**Point defects in crystals that contain nitrogen: calculated distance to the site's neighbours and change in volume per atom**

For 15 point defects in crystals that contain nitrogen, the distance to the site's neighbours and change in volume per atom listed here were calculated with PET-MAD-S 1.6, using UPET.

```
crystal     crystal structure                     defect  mean distance to neighbours (Å)  change in volume (%)
AlGaAsN                  P3m1                    11.1% C                            2.027                −0.213
VN                    WC type                    12.5% C                            2.066                 0.812
GaIn6BN8                P-42m                   8.33% Sn                            2.070                −0.217
Ti2CN                    R-3m                      25% O                            2.193                −0.593
Sc2Al3GaN6               Amm2  O-doped, cell of 24 atoms                            2.201                 0.754
TiN                 rock salt                    6.25% O                            2.215                 0.126
TiNb2CN2                 Imm2                     25% Hf                            2.232                 1.138
Zr3Hf2TaN6               P3m1                   16.7% Nb                            2.258                −0.376
Sc3GaN4                  Pmmm                    12.5% O                            2.271                 0.004
Zr2HfN3                I4/mmm                    6.67% C                            2.271                 0.489
AlGaPN                   Pmm2                     25% Si                            2.341                10.089
ZrHf3N4                  Imm2                   6.67% Bi                            2.439                 2.217
Zr4HfTiN6                  Cm                   5.56% Se                            2.480                 3.981
In3TlN4                  P3m1                     25% Si                            2.683                12.867
YSc2N3                   P2/m                   16.7% Ge                            2.725                13.054
```

Where the change in volume per atom is larger, the distance to the site's neighbours is usually larger too. An exception appears with VN with 12.5% C and Zr3Hf2TaN6 with 16.7% Nb. Although VN with 12.5% C has the larger change in volume per atom (0.812 % against −0.376 %), its distance to the site's neighbours of 2.066 Å is smaller than the 2.258 Å of Zr3Hf2TaN6 with 16.7% Nb. Across the table, the distance to the site's neighbours is largest for YSc2N3 with 16.7% Ge (2.725 Å) and smallest for AlGaAsN with 11.1% C (2.027 Å).